Films that contain fluorine: ionisation energy, mean nearest-neighbour distance and band gap

The table below gives the ionisation energy, mean nearest-neighbour distance and band gap of 8 films that contain fluorine, as calculated with PBE in Quantum ESPRESSO.

```
crystal           crystal structure                    film  ionisation energy (eV)  mean nearest-neighbour distance (Å)  band gap (eV)
Ca2NF(11-20)                   R-3m                   3.5 Å                     2.6                                 2.21          0.733
Sr2MgZnP2F2(100)                  –  8 Å, Mg at the surface                     3.5                                 2.41          0.782
Rb2KCrF6(110)                 Fm-3m                  12.7 Å                     4.0                                 2.18          1.955
Al4N3F3(100)                     C2                   4.1 Å                     4.4                                 1.87          0.406
BiF3(001)                      Pnma                   7.6 Å                     7.7                                 2.27          4.425
Cs4RbF5(010)                   C2/m                   4.3 Å                     5.3                                 2.71          4.420
CsKF2(110)                   P4/mmm                  11.7 Å                     5.3                                 2.77          4.482
CdF2(110)                  fluorite                   3.9 Å                     7.8                                 2.25          3.141
```

The mean nearest-neighbour distance generally increases with the band gap. Where the band gap is larger, the mean nearest-neighbour distance is for the most part larger too. An exception is found in CdF2(110) and Sr2MgZnP2F2(100). The band gap of CdF2(110) is larger (3.141 eV against 0.782 eV), but its mean nearest-neighbour distance, at 2.25 Å, is smaller than that of Sr2MgZnP2F2(100), at 2.41 Å. A similar band gap, 4.425 eV for BiF3(001) and 4.482 eV for CsKF2(110), is accompanied here by a distinct difference in mean nearest-neighbour distance, 2.27 Å as compared with 2.77 Å.